The following table lists 9 crystals that contain hydrogen together with their density and band gap, values that were obtained from PBE+D3(BJ) calculations carried out in GPAW.

| crystal | structure | density (g/cm³) | band gap (eV) |
|---|---|---|---|
| TiSb2H2O6 | P-3m1 | 4.1 | 2.365 |
| CaHBr | P4/nmm | 3.5 | 3.854 |
| BaSrH3NO6 | P-6 | 3.8 | 2.901 |
| SnH4 | Pban | 2.6 | 4.678 |
| MgAl2H8 | P-3m1 | 1.1 | 4.476 |
| K2ZnH2Br2 | P4/mmm | 3.2 | 0.807 |
| Cu4HN | P-43m | 6.9 | 0.000 |
| AlH3O3 | P2_1/c | 2.5 | 5.638 |
| AuBiH4 | Cmmm | 8.9 | 0.000 |

As a rough tendency, rather than a strict rule, the density is lower for those crystals whose band gap is larger. BaSrH3NO6 runs against this tendency: its band gap of 2.901 eV is larger than that of K2ZnH2Br2 (0.807 eV), yet its density, 3.8 g/cm³, is higher than the 3.2 g/cm³ found for K2ZnH2Br2. Of all the crystals listed, AuBiH4 shows the highest density (8.9 g/cm³), while the lowest density belongs to MgAl2H8 (1.1 g/cm³).

It is well established that PBE+D3(BJ) tends to give band gaps smaller than those found by measurement. Calculations like these leave open whether all of the crystals can be produced, and a number of them have so far existed only on paper.